### The band gap and electron affinity of films with (100) faces

The following table gathers 12 films with (100) faces. For each of them, the band gap and electron affinity were obtained by calculation with r2SCAN in GPAW 26.7.0. A word on the structures: they were relaxed with PBEsol before the calculations reported here.

| crystal | crystal structure | film | band gap (eV) | electron affinity (eV) |
|---|---|---|---|---|
| NaLiGa2Te4(100) | I-4 | 10.1 Å | 1.8 | 3.649 |
| AlGaS3(100) | C2/m | 15.1 Å | 1.4 | 5.270 |
| SiGe3(100) | P-4m2 | 13.9 Å, H-capped | 1.1 | 3.439 |
| Pb2SeS(100) | Pmn2_1 | 8.6 Å | 1.3 | 3.404 |
| SiGe3Sn2(100) | Imm2 | 6.3 Å, H-capped | 1.0 | 3.690 |
| AlGa2P3(100) | I-4m2 | 5.8 Å | 0.7 | 5.081 |
| Ga2O3(100) | C2/m | 17.9 Å | 2.9 | 4.493 |
| Si5Ge(100) | I-4m2 | 3.9 Å, H-capped | 2.4 | 2.851 |
| Ba5P4(100) | Pnma | 8.3 Å | 0.8 | 1.288 |
| HfO2(100) | P4_2/nmc | 10.7 Å | 4.3 | 1.677 |
| Ga2AsP(100) | Pmn2_1 | 5.9 Å | 0.5 | 4.904 |
| KCu3S2(100) | C2/m | 19.8 Å | 0.6 | 2.917 |

Of all the crystals in the table, AlGaS3(100) has the largest electron affinity, 5.270 eV, and Ba5P4(100) the smallest, 1.288 eV. For the crystals at hand, the band gap does not follow the electron affinity in any recognisable way. Averaged over the 5 crystals that contain gallium, the electron affinity comes to 4.679 eV, compared with 2.752 eV for the rest.